### Crystals that contain nitrogen: mean nearest-neighbour distance and band gap

For 7 crystals that contain nitrogen I computed the mean nearest-neighbour distance and band gap with PBEsol+U in VASP, and the results are collected in the table below.

```
crystal   structure  mean nearest-neighbour distance (Å)  band gap (eV)
ZnAlSeN         R3m                               2.0606            0.0
CaMoN2     P6_3/mmc                               2.1866            0.0
MgMoN2     P6_3/mmc                               2.1176            0.7
ZnSiN2         P3m1                               1.7720            1.1
HfTiN2O        I4mm                               1.9448            1.4
ZrHfN2O        I4mm                               2.0179            1.7
Zn2GaPN4        I-4                               1.7728            3.1
```

Of all the entries, CaMoN2 shows the largest mean nearest-neighbour distance (2.1866 Å) and ZnSiN2 the smallest (1.7720 Å). Crystals with a larger band gap tend to have a smaller mean nearest-neighbour distance, though the trend is not strict. One pair that goes against the trend is ZrHfN2O and ZnSiN2. The band gap is 1.7 eV for ZrHfN2O and 1.1 eV for ZnSiN2, while the mean nearest-neighbour distance is 2.0179 Å and 1.7720 Å, so the mean nearest-neighbour distance of ZrHfN2O is larger despite its larger band gap.